# Crystals of space group Pm-3 and their calculated formation energy, volume per atom and density of states near the Fermi level

Listed below are the formation energy, volume per atom and density of states near the Fermi level of 14 crystals of space group Pm-3. The values were calculated with VASP at the PBE level. The values of the mean atomic mass are derived from the composition alone and are not results of the calculations. It is known that PBE tends to give slightly larger volumes than measured, and hence slightly low densities.

```
crystal  mean atomic mass (u)  formation energy (eV/atom)  volume per atom (Å³)  DOS within 0.2 eV of the Fermi level (states/eV per atom)
V6RuGe                  59.92                       -0.30                 13.54                                                        0.9
V6GaPb                  72.82                        0.06                 14.85                                                        1.6
V6FePt                  69.57                       -0.31                 13.26                                                        0.7
GaMo6Sb                 95.90                       -0.03                 16.03                                                        0.5
Mo6SnPb                112.70                        0.26                 17.08                                                        0.6
InMo6As                 95.68                        0.08                 16.00                                                        0.5
V6CoNi                  52.91                       -0.18                 12.64                                                        1.1
AlMo6Si                 78.85                       -0.28                 15.06                                                        0.5
V6OsGe                  71.06                       -0.33                 13.60                                                        0.9
Nb6GaPb                104.29                       -0.02                 18.37                                                        1.5
GaMo6Bi                106.80                        0.19                 16.48                                                        0.5
V6FePd                  58.49                       -0.16                 13.23                                                        0.8
V6SnSb                  68.27                       -0.15                 15.14                                                        1.0
V6FeNi                  52.52                       -0.17                 12.63                                                        0.9
```

- The volumes per atom range from 12.63 Å³ for V6FeNi to 18.37 Å³ for Nb6GaPb.
- Crystals with a larger volume per atom tend to show a higher mean atomic mass as well.
- This tendency is not followed by V6SnSb and V6GaPb. Although the volume per atom of V6SnSb is larger (15.14 Å³ against 14.85 Å³), its mean atomic mass of 68.27 u is lower than the 72.82 u of V6GaPb.